**Mean nearest-neighbour distance, transverse speed of sound and longitudinal speed of sound for a set of crystals that contain molybdenum**

Listed here are 13 crystals that contain molybdenum together with their mean nearest-neighbour distance, transverse speed of sound and longitudinal speed of sound, each obtained from a PBEsol calculation in VASP.

| crystal | mean nearest-neighbour distance (Å) | transverse speed of sound (km/s) | longitudinal speed of sound (km/s) |
|---|---|---|---|
| BaMo2PbO8 (I-4) | 1.923 | 1.962 | 4.10 |
| Ba2WMoO8 (I-4) | 1.940 | 2.089 | 4.10 |
| TiTa2Mo3 (P4/mmm) | 2.746 | 2.161 | 4.97 |
| TaRhWMo (F-43m) | 2.723 | 2.349 | 5.07 |
| Ga12Mo (Im-3) | 2.742 | 2.494 | 4.44 |
| NbVMo2 (P4/mmm) | 2.703 | 3.035 | 6.16 |
| TiMo2 (I4/mmm) | 2.679 | 3.295 | 6.23 |
| NbMo3 (Cmmm) | 2.702 | 3.312 | 6.34 |
| WMoB (P3m1) | 2.155 | 3.613 | 6.34 |
| WMoSiC (P3m1) | 2.279 | 3.978 | 6.92 |
| MoSiGe (I4mm) | 2.617 | 4.650 | 7.38 |
| CrMo3N4 (P-6m2) | 2.097 | 5.072 | 8.81 |
| CaMoN2 (P6_3/mmc) | 2.187 | 5.119 | 8.56 |

At 2.746 Å, the mean nearest-neighbour distance of TiTa2Mo3 is the largest listed here. The smallest value, 1.923 Å, is that of BaMo2PbO8. No clear connection between the mean nearest-neighbour distance and the longitudinal speed of sound can be seen among these crystals. WMoB and CaMoN2 have nearly the same mean nearest-neighbour distance, 2.155 Å and 2.187 Å, but clearly different longitudinal speeds of sound, 6.34 km/s and 8.56 km/s.